Mean nearest-neighbour distance and surface energy of films with (11-20) faces that contain oxygen

Listed: 17 films with (11-20) faces that contain oxygen, with their mean nearest-neighbour distance and surface energy from rigid-ion Morse calculations in LAMMPS 22 Jul 2025.

\begin{tabular}{lrrrr}
\hline
crystal & crystal structure & film & mean nearest-neighbour distance (Å) & surface energy (J/m²) \\
\hline
ZnSiO3(11-20) & R3m & 9.4 Å & 1.73 & 0.34 \\
MnZnO2(11-20) & P-6m2 & 7.1 Å & 2.03 & 0.98 \\
BaSrO2(11-20) & P-6m2 & 5.5 Å & 2.51 & 1.00 \\
CuScO2(11-20) & R-3m & 8.0 Å & 1.90 & 1.19 \\
Mg3ZnO4(11-20) & P3m1 & 8.2 Å & 1.95 & 1.25 \\
MgZn3O4(11-20) & P3m1 & 6.6 Å & 1.93 & 1.27 \\
MgO(11-20) & wurtzite & 9.9 Å & 1.96 & 1.28 \\
CaSnO3(11-20) & R-3 & 5.5 Å & 2.03 & 1.58 \\
ScAlMgO4(11-20) & R3m & 6.5 Å & 1.89 & 1.62 \\
ScZnAlO4(11-20) & R3m & 4.8 Å & 1.88 & 1.76 \\
ScAlO3(11-20) & R3m & 9.6 Å & 1.86 & 1.85 \\
ZnSnO3(11-20) & R3c & 5.4 Å & 1.96 & 1.86 \\
MgSnO3(11-20) & R-3 & 10.7 Å & 1.99 & 1.93 \\
Mg2ZnO3(11-20) & P-3m1 & 7.5 Å & 2.04 & 1.99 \\
MgNiO2(11-20) & R-3m & 7.4 Å & 2.04 & 2.04 \\
Al2O3(11-20) & R3m & 4.5 Å & 1.73 & 2.40 \\
LiAlO2(11-20) & R-3m & 8.5 Å & 1.86 & 2.63 \\
\hline
\end{tabular}

Mean nearest-neighbour distance and surface energy appear unrelated in these data. The mean nearest-neighbour distance of MnZnO2(11-20), 2.03 Å, is close to that of MgNiO2(11-20), 2.04 Å. Their surface energies, 0.98 J/m² and 2.04 J/m², are not.